**Crystals that contain zinc, calculated volume per atom, net spin moment per atom and band gap on the k-point mesh**

The table below lists the volume per atom, net spin moment per atom and band gap on the k-point mesh of 12 crystals that contain zinc, as calculated with PBE+U in VASP 6.6.1. Gaps under 0.1 eV are given as zero.

\begin{tabular}{lrrrr}
\hline
crystal & structure & volume per atom (Å³) & net moment per atom (μB) & gap on the k-point mesh (eV) \\
\hline
CaGd4ZnPd2 & I4/mcm & 26.24 & 3.90 & 0.0 \\
Eu2ZnAs2 & P6\_3mc & 26.87 & 2.79 & 0.0 \\
Eu2Zn3Si & Pmc2\_1 & 22.35 & 2.40 & 0.0 \\
EuZn10Rh2 & Cmcm & 16.39 & 0.56 & 0.0 \\
Ta2Zn2Fe2O9 & C2 & 11.60 & 0.53 & 2.3 \\
GdZn12Be & Fm-3c & 15.43 & 0.51 & 0.0 \\
EuZnCu12 & Fm-3c & 14.32 & 0.51 & 0.0 \\
RbZn3FeF9 & P-6c2 & 18.96 & 0.29 & 1.9 \\
Mg2ZnFe9O16 & C222 & 11.17 & 0.14 & 1.8 \\
NaVZnO4 & Cmcm & 12.64 & 0.00 & 3.2 \\
EuZn4Be4Al4 & C2/m & 15.46 & 0.00 & 0.0 \\
MgZn3Fe8O16 & P-4m2 & 11.11 & 0.00 & 2.2 \\
\hline
\end{tabular}

In this set, the volume per atom is largest for Eu2ZnAs2 and smallest for MgZn3Fe8O16, with values of 26.87 Å³ and 11.11 Å³. As a rule, the crystals with the larger volume per atom are also those with the larger net spin moment per atom. An exception is found in EuZn4Be4Al4 and Ta2Zn2Fe2O9: EuZn4Be4Al4 has the larger volume per atom of the two (15.46 Å³ against 11.60 Å³), yet its net spin moment per atom is smaller than that of Ta2Zn2Fe2O9 (0.00 μB against 0.53 μB).